Each row of the table is one of 10 carbon-doped crystals that contain silicon. The columns give the change in volume per atom, gap between filled and empty levels and substitution energy. All entries were obtained with PBE in GPAW.

```
crystal	crystal structure	defect	change in volume (%)	gap between filled and empty levels (eV)	substitution energy (eV)
Si2Ge	P-3m1	C-doped, cell of 24 atoms	-5.5	0.11	1.749
SiGe	P2/m	C-doped, cell of 24 atoms	-5.3	0.02	1.922
Si7Ge3	Imm2	C-doped, cell of 30 atoms	-4.6	0.51	1.251
Si3Ge	Imm2	C-doped, cell of 32 atoms	-4.2	0.00	1.757
Si5Ge	P-3m1	C-doped, cell of 36 atoms	-3.8	0.49	1.116
Si7Sn	P-43m	C-doped, cell of 32 atoms	-3.7	0.17	1.445
SiGe3	P3m1	C-doped, cell of 32 atoms	-3.0	0.00	2.403
Si	diamond	C-doped, cell of 54 atoms	-2.2	0.32	1.591
Hf2Si2SeS	P4mm	C-doped, cell of 24 atoms	-1.8	0.00	3.541
Si2GeN4	R3m	C-doped, cell of 28 atoms	1.0	0.00	3.418
```

Where the substitution energy is higher, the gap between filled and empty levels is mostly smaller. C-doped SiGe does not fit this pattern when set beside C-doped Si3Ge. Its substitution energy is higher, 1.922 eV against 1.757 eV. Its gap between filled and empty levels is larger, 0.02 eV against 0.00 eV.